Crystals that contain indium: mean nearest-neighbour distance, formation energy and density

This table holds mean nearest-neighbour distance, formation energy and density of 18 crystals that contain indium. None of it is measured. I calculated everything with rev-vdW-DF2 in CP2K 2026.2. The mean atomic mass is not a calculated result. It follows from the formula.

| crystal | mean atomic mass (u) | mean nearest-neighbour distance (Å) | formation energy (eV/atom) | density (g/cm³) |
|---|---|---|---|---|
| Al3GaInB3N8 (Pm) | 25.6 | 1.73 | -0.89 | 4.50 |
| Al3In2B3N8 (Pm) | 28.4 | 1.74 | -0.77 | 4.78 |
| InAlN2 (R3m) | 42.5 | 1.96 | -0.68 | 5.33 |
| Sc3InN4 (C2/m) | 38.2 | 2.23 | -1.58 | 5.39 |
| HfInN2 (P4/mmm) | 80.3 | 2.31 | -0.76 | 10.60 |
| InN (NiAs type) | 64.4 | 2.38 | 0.32 | 7.92 |
| YInN2 (R-3m) | 57.9 | 2.40 | -0.93 | 6.95 |
| ZnAlInSe4 (I-4) | 74.7 | 2.47 | -0.70 | 4.81 |
| InS (P6_3/mmc) | 73.4 | 2.56 | -0.62 | 4.52 |
| Sr3Zr3In2C2 (P-4m2) | 79.0 | 2.60 | -0.09 | 5.49 |
| In2SeS (P-6m2) | 85.2 | 2.62 | -0.57 | 4.96 |
| In2TeS2 (C2) | 84.3 | 2.65 | -0.47 | 5.31 |
| Li2InRh (F-43m) | 57.9 | 2.73 | -0.29 | 6.13 |
| Nb3In (Pm-3n) | 98.4 | 2.74 | 0.04 | 8.69 |
| AlIn2Sb3 (Cm) | 103.7 | 2.77 | -0.10 | 5.02 |
| InAuTe2 (I-42d) | 141.7 | 2.79 | -0.22 | 6.82 |
| In2TeS (Ima2) | 97.3 | 2.84 | -0.42 | 5.43 |
| In2Sb2Te3Se3 (Cm) | 109.3 | 2.85 | -0.24 | 6.07 |

The mean atomic mass and the mean nearest-neighbour distance tend to rise together in this table. Compare HfInN2 and Li2InRh. The mean atomic mass of HfInN2 is higher (80.3 u against 57.9 u), but its mean nearest-neighbour distance, 2.31 Å, is smaller than that of Li2InRh, 2.73 Å. The mean nearest-neighbour distance is largest for In2Sb2Te3Se3, with 2.85 Å, and smallest for Al3GaInB3N8, with 1.73 Å. Whether each of these crystals can be made is open. Calculations of this kind do not answer it, and some crystals are purely theoretical.